# Point defects in crystals that contain indium: change in volume per atom, substitution energy and distance to the site's neighbours

The table lists 7 point defects in crystals that contain indium with their change in volume per atom, substitution energy and distance to the site's neighbours. All values were calculated with PET-OMAD-S+D3(BJ) in UPET.

```
crystal	crystal structure	defect	change in volume (%)	substitution energy (eV)	mean distance to neighbours (Å)
CuInS2	I-42d	As-doped, cell of 32 atoms	1.47	2.32	2.56
In5As4P	R3m	Sn-doped, cell of 30 atoms	0.29	0.32	2.61
GaIn2As3	I-4m2	S-doped, cell of 30 atoms	-0.39	-0.72	2.54
AlInAsP	P3m1	Si-doped, cell of 36 atoms	-0.30	0.94	2.36
In2SbP	P-4m2	Sn-doped, cell of 32 atoms	-0.02	0.66	2.73
GaIn2AsP2	P3m1	Cd-doped, cell of 24 atoms	1.44	1.09	2.55
InAgS2	I-42d	Cd-doped, cell of 32 atoms	-0.27	0.61	2.48
```

Of all crystals here, As-doped CuInS2 has the highest substitution energy. Its value is 2.32 eV. The lowest substitution energy belongs to S-doped GaIn2As3, with -0.72 eV. In most cases, a crystal with a higher substitution energy also has a larger change in volume per atom. This is a tendency, not a law. Compare Si-doped AlInAsP and Sn-doped In5As4P: substitution energy 0.94 eV and 0.32 eV, change in volume per atom -0.30 % and 0.29 %. Here the crystal with the higher substitution energy has the smaller change in volume per atom, against the trend. Group the crystals that contain arsenic. There are 4 of them, with a mean substitution energy of 0.41 eV. The others average 1.20 eV. We treat the defects as neutral. Atoms are exchanged with the pure elements in the energies given.